# Results for crystals that contain scandium: band gaps

Listed below are the band gaps of 11 crystals that contain scandium, as calculated with mBJ in VASP. For the geometry, we used structures that had already been relaxed with PBEsol. The mean atomic mass is taken from the formula of each crystal rather than from the calculations.

```
crystal             band gap (eV)  mean atomic mass (u)
ScTaO4 (Cmmm)                3.85                  48.3
YScAl2N4 (Pm)                3.56                  30.5
Sc2TaNbO8 (C222)             3.40                  41.0
ScInN2 (I4_1/amd)            2.39                  46.9
ScAl2N3 (Immm)               2.37                  23.5
ScInN2 (C2/m)                2.18                  46.9
YScAl3N5 (Imm2)              2.03                  28.5
ScTaGe2O6 (P4/mmm)           1.90                  46.7
Sc2AlN3 (Cmc2_1)             1.81                  26.5
ScTi2AgO6 (I-42m)            1.74                  34.5
ScSn2BiO6 (P4/mmm)           0.00                  58.7
```

The mean atomic mass does not follow the band gap in any clear way in this set. ScTaO4 has the largest band gap of all entries (3.85 eV), while ScSn2BiO6 has the smallest (0.00 eV).

A calculation of this kind doesn't tell us whether a crystal can be made. Some of the crystals listed here exist only on paper.